# The formation energy, volume per atom and elastic constant C12 of crystals of space group P6_3/mmc

For 8 crystals of space group P6_3/mmc, the table gives the formation energy, volume per atom and elastic constant C12 as PBE calculations in CP2K yield them.

```
crystal,formation energy (eV/atom),volume per atom (Å³),C12 (GPa)
LaMoGe3,-0.42,20.43,66
LiNbBr3,-0.87,33.99,30
Ba3BiAs,-0.88,45.04,8
NaLiS2,-0.90,20.19,23
Ba3BiP,-0.91,43.46,8
LiNbCl3,-1.14,28.96,32
Ti2AlN,-1.22,13.24,69
LaLuO3,-3.43,16.50,110
```

For LaMoGe3 the volume per atom is 20.43 Å³ and for NaLiS2 it is 20.19 Å³, almost the same, but the elastic constant C12 reaches 66 GPa and 23 GPa respectively. The volume per atom and the elastic constant C12 mostly move in opposite directions in this table. Compare LiNbCl3 with NaLiS2: the volume per atom of LiNbCl3, 28.96 Å³, exceeds that of NaLiS2, 20.19 Å³, yet the elastic constant C12 of LiNbCl3, 32 GPa, is higher than the 23 GPa of NaLiS2.